Distance to the site's neighbours and maximum atomic spin moment in point defects in crystals that contain hafnium

Using the unnamed code and the PBEsol method, we computed the distance to the site's neighbours and maximum atomic spin moment for 12 point defects in crystals that contain hafnium, and the table gathers them in one place.

```
crystal    crystal structure                      defect  mean distance to neighbours (Å)  max. spin moment of an atom (μB)
ZrHf3O8                 Pmm2   N-doped, cell of 24 atoms                             2.08                              0.49
HfTi2CN2                Imm2  Mn-doped, cell of 30 atoms                             2.17                              2.57
SrHfP2                  R-3m  Eu-doped, cell of 28 atoms                             2.91                              6.55
HfWN2                  P-6m2  Cr-doped, cell of 36 atoms                             2.14                              0.63
Zr2HfTiO8              I-42m  Nb-doped, cell of 60 atoms                             2.15                              0.45
Sr2HfRuO6               I4/m  Pb-doped, cell of 30 atoms                             2.84                              1.06
Hf3Ge3N8                Imm2                     3.12% C                             2.15                              0.33
HfCoPt6               P4/mmm  Ga-doped, cell of 32 atoms                             2.76                              2.16
Ba2HfTiO6               Pmm2                     8.33% N                             1.94                              0.53
HfO2                P4_2/nmc                    12.5% Co                             1.85                              3.04
HfCo2Sn              Heusler  Ni-doped, cell of 32 atoms                             2.67                              1.04
BaHfSO2                 P4mm  Fe-doped, cell of 40 atoms                             1.92                              2.74
```

The distance to the site's neighbours ranges from 1.85 Å for HfO2 with 12.5% Co up to 2.91 Å for Eu-doped SrHfP2. Knowing the maximum atomic spin moment of a crystal here tells us little about its distance to the site's neighbours.